Below are the Grüneisen parameter, formation energy and effective hole mass of 9 crystals of four elements. Each value was computed with PBEsol in VASP.

<table>
<tr><th>crystal</th><th>structure</th><th>Grüneisen parameter at 300 K</th><th>formation energy (eV/atom)</th><th>hole mass (mₑ)</th></tr>
<tr><td>Ti4Ni3PtGe4</td><td>P-43m</td><td>1.526</td><td>-0.763</td><td>0.8</td></tr>
<tr><td>Ti2NiPtGe2</td><td>P-4m2</td><td>1.547</td><td>-0.801</td><td>0.7</td></tr>
<tr><td>Ti4NiPt3Ge4</td><td>P-43m</td><td>1.570</td><td>-0.844</td><td>0.7</td></tr>
<tr><td>Sc2GaInN4</td><td>R-3m</td><td>2.064</td><td>-1.005</td><td>0.6</td></tr>
<tr><td>Hf4Ni4GeSn3</td><td>P-43m</td><td>1.566</td><td>-0.702</td><td>0.5</td></tr>
<tr><td>BaAgTeF</td><td>P4/nmm</td><td>1.730</td><td>-1.996</td><td>0.4</td></tr>
<tr><td>AlGa2P2N</td><td>I-4m2</td><td>0.776</td><td>-0.338</td><td>0.3</td></tr>
<tr><td>BaSrMg4Sb4</td><td>C2/m</td><td>1.282</td><td>-0.765</td><td>0.2</td></tr>
<tr><td>Al2GaSb2P</td><td>Cm</td><td>0.495</td><td>-0.217</td><td>0.2</td></tr>
</table>

As a rule, a larger Grüneisen parameter goes with a lower formation energy, though not in every case. The tendency does not hold for Hf4Ni4GeSn3 and BaSrMg4Sb4. The Grüneisen parameter of Hf4Ni4GeSn3, 1.566, is larger than that of BaSrMg4Sb4, 1.282, but its formation energy, -0.702 eV/atom, is higher than the -0.765 eV/atom of BaSrMg4Sb4.